Table of Poisson's ratio and c-axis product of resistivity and mean free path for crystals of space group P6/mmm

For 10 crystals of space group P6/mmm, the Poisson's ratio and c-axis product of resistivity and mean free path were calculated with PBEsol in VASP and are given in the table.

```
crystal   Poisson's ratio  c-axis product of resistivity and mean free path (×10⁻¹⁶ Ω m²)
ZrB2                0.134                                                          24.609
NbAl2               0.304                                                           9.881
LiPt5               0.318                                                           8.879
NbGa2               0.375                                                           8.859
LaAg3B2             0.311                                                           8.127
In2Ni3Sn            0.307                                                           7.224
SrGa2Ir3            0.296                                                           6.878
CaPd5               0.308                                                           6.373
NbB2                0.210                                                           5.777
MoB2                0.275                                                           4.499
```

No systematic connection between the Poisson's ratio and the c-axis product of resistivity and mean free path can be made out from the values listed. Crystals that contain boron, 4 in number, have a mean Poisson's ratio of 0.233. For the others the mean is 0.318.